Films with (11-20) faces: calculated mean nearest-neighbour distance, band gap and surface energy

The table lists the mean nearest-neighbour distance, band gap and surface energy of 7 films with (11-20) faces, calculated at the r2SCAN level with VASP.

| crystal | crystal structure | film | mean nearest-neighbour distance (Å) | band gap (eV) | surface energy (J/m²) |
|---|---|---|---|---|---|
| MgZn2Se3(11-20) | P3m1 | 8.1 Å | 2.42 | 2.700 | 0.441 |
| CdSiTeC(11-20) | R3m | 7.8 Å | 2.07 | 0.901 | 0.453 |
| Ga4CdSb4S(11-20) | R3m | 8.6 Å | 2.56 | 1.111 | 0.509 |
| SrAgAs(11-20) | P6_3/mmc | 6.7 Å | 2.75 | 0.146 | 0.941 |
| AlCu(11-20) | WC type | 6.9 Å | 2.48 | 0.000 | 1.222 |
| NiIrSi4(11-20) | R-3m | 3.9 Å | 2.29 | 0.000 | 1.461 |
| GaInN2(11-20) | R-3m | 4.7 Å | 2.14 | 0.000 | 1.938 |

The data indicate an inverse tendency: where the surface energy is higher, the band gap is mostly smaller. One departure from the trend concerns Ga4CdSb4S(11-20) and CdSiTeC(11-20): the surface energy of Ga4CdSb4S(11-20) is higher (0.509 J/m² versus 0.453 J/m²), yet its band gap (1.111 eV) is larger than that of CdSiTeC(11-20) (0.901 eV).